For 8 crystals of space group P-3m1 I calculated the elastic constant C33, elastic constant C13 and volume per atom with PBE, running the calculations in Quantum ESPRESSO 7.5. The results are in the table that follows.

| crystal | C33 (GPa) | C13 (GPa) | volume per atom (Å³) |
|---|---|---|---|
| SrZn2As2 | 98.56 | 28.8 | 22.9 |
| Ca2PbF6 | 109.38 | 56.5 | 15.3 |
| Ti3CN2 | 503.56 | 149.3 | 9.8 |
| ScIn2N3 | 333.80 | 85.6 | 12.5 |
| Rb2TiF6 | 30.68 | 11.3 | 17.3 |
| NaLiTa2O4 | 249.87 | 46.5 | 10.4 |
| TiTl2F6 | 28.35 | 14.4 | 17.5 |
| Zr2HfN3 | 415.58 | 171.8 | 12.0 |

On the whole, the volume per atom is smaller where the elastic constant C33 is higher, though not in every case. Compare SrZn2As2 with Rb2TiF6. Although SrZn2As2 has the higher elastic constant C33, 98.56 GPa against 30.68 GPa, its volume per atom of 22.9 Å³ is larger than that of Rb2TiF6, 17.3 Å³. I find the largest volume per atom for SrZn2As2, 22.9 Å³, and the smallest for Ti3CN2, 9.8 Å³.